**Crystals that contain niobium: calculated Debye temperature, elastic constant C13, bulk modulus and longitudinal speed of sound**

Calculations with PET-MAD-S 1.6 in UPET 0.3.1 yielded the Debye temperature, elastic constant C13, bulk modulus and longitudinal speed of sound of 7 crystals that contain niobium, which are listed below.

```
crystal	structure	elastic Debye temperature (K)	C13 (GPa)	bulk modulus (GPa)	longitudinal speed of sound (km/s)
HfNb2Mo3N6	P3m1	659.51	205	295.26	7.51
ZrHfNbN3	P3m1	501.49	170	221.81	6.20
Nb2SiC	R-3m	487.08	163	196.99	6.79
NbVSiC	R3m	558.48	153	193.55	7.27
Nb2Mo	P-3m1	267.79	116	135.90	4.56
Li2NbBiO6	R3	539.60	82	123.27	6.11
Nb3S4	P6_3/m	400.06	65	85.40	5.61
```

Sorting the crystals by bulk modulus or by elastic constant C13 gives the identical sequence. The elastic constant C13 is highest for HfNb2Mo3N6 (205 GPa) and lowest for Nb3S4 (65 GPa). These results do not imply that all of the crystals can be prepared. Calculations of this kind are silent on that question, and some of the structures are hypothetical.